How crystals that contain niobium compare: band gaps

Here are 11 crystals that contain niobium with their band gaps. None of these numbers were measured. They come from HSE03 calculations run in the unnamed plane-wave code. The crystal structures were relaxed beforehand with a different method, PBEsol. The mean atomic mass is not a calculated result. It follows directly from each formula.

```
crystal	band gap (eV)	mean atomic mass (u)
NbBiO4 (Cmmm)	2.18	60.98
LuNbO4 (P-4m2)	2.78	55.31
Ba2ScNbO6 (P4/mmm)	1.52	50.85
LaNbO4 (P2_1)	4.56	49.30
NbRuO4 (Cmmm)	0.00	43.00
TiNbCN (P3m1)	0.00	41.70
TiNbO4 (I-4m2)	0.00	34.13
TiNbO4 (P-4m2)	0.00	34.13
ScNbO4 (P-4m2)	3.09	33.64
LiNbMnO4 (P4_322)	3.03	31.25
NbAlO4 (P-4m2)	3.43	30.65
```

Knowing the mean atomic mass of a crystal in this table tells you little about its band gap.